**Calculated formation energy, volume per atom and density of crystals of space group P4/mmm**

The table lists the formation energy, volume per atom and density of 11 crystals of space group P4/mmm, as calculated at the PBEsol level with VASP. The mean atomic mass was determined from the formula of each crystal, not from the calculations.

```
crystal     formation energy (eV/atom)  volume per atom (Å³)  mean atomic mass (u)  density (g/cm³)
CsKSn2I6                        −1.049                 46.49                 117.1             4.18
Li2PdBr4                        −1.031                 24.87                  62.8             4.20
SbSe3                            0.102                 23.59                  89.7             6.31
CaPd5Se                         −0.417                 16.62                  93.0             9.30
MnAg3                            0.215                 16.26                  94.6             9.66
LaNbPb2O6                       −1.963                 15.90                  74.2             7.75
HfTaRu4Si4                      −0.564                 14.89                  87.6             9.77
Mn2ZnCu                          0.152                 12.56                  59.7             7.89
Al3Ni2Ru                        −0.683                 12.29                  49.9             6.74
Sr2FeRuO6                       −2.014                 11.57                  42.8             6.15
La2AlRuO6                       −2.765                 11.42                  50.2             7.30
```

A higher mean atomic mass is, in most cases, accompanied by a larger volume per atom. MnAg3 goes against this: its mean atomic mass is higher than that of Li2PdBr4 (94.6 u against 62.8 u), yet its volume per atom is smaller (16.26 Å³ against 24.87 Å³).

The largest volume per atom in the table is found for CsKSn2I6 (46.49 Å³), and the smallest for La2AlRuO6 (11.42 Å³). The 4 crystals that contain ruthenium have a mean volume per atom of 12.54 Å³, while the mean for the others is 22.33 Å³.